The table below lists the shear modulus and longitudinal speed of sound of 11 crystals that contain tin, as calculated with PET-OMat-S in UPET 0.3.1.

```
crystal     structure  shear modulus (GPa)  longitudinal speed of sound (km/s)
Si5SnPbC5          P3               102.22                                7.20
Mg2SnO4        spinel                80.50                                7.29
Si12SnC3         P3m1                56.41                                7.38
SiGe4Sn          P3m1                36.02                                4.60
PdPtSn2         P-3m1                32.85                                3.76
Si5Sn2C         P-42m                31.79                                5.58
CoNiSn8          C222                29.05                                3.46
Ag5Sn             R32                21.42                                3.30
Sr2Ca2GeSn     Pmn2_1                19.01                                3.83
NiAu5Sn6          R-3                16.32                                3.04
GeSn2TeSe3         P1                10.64                                2.70
```

When the crystals are compared in pairs, the one with the higher longitudinal speed of sound usually also has the higher shear modulus. A counterexample is Si12SnC3, whose longitudinal speed of sound (7.38 km/s) is higher than that of Si5SnPbC5 (7.20 km/s) but whose shear modulus (56.41 GPa) is lower than the value for Si5SnPbC5 (102.22 GPa). Similarly, the results for Sr2Ca2GeSn and CoNiSn8 do not fit the tendency. With 3.83 km/s and 3.46 km/s, respectively, the longitudinal speed of sound is higher for Sr2Ca2GeSn, but the shear modulus of Sr2Ca2GeSn, 19.01 GPa, is lower than that of CoNiSn8, 29.05 GPa. The 3 crystals that contain carbon have a mean longitudinal speed of sound of 6.72 km/s, against 4.00 km/s for the rest. The longitudinal speeds of sound range from 2.70 km/s for GeSn2TeSe3 to 7.38 km/s for Si12SnC3.

Calculations of this kind do not show whether all of these crystals can be made, and some of them exist only on paper.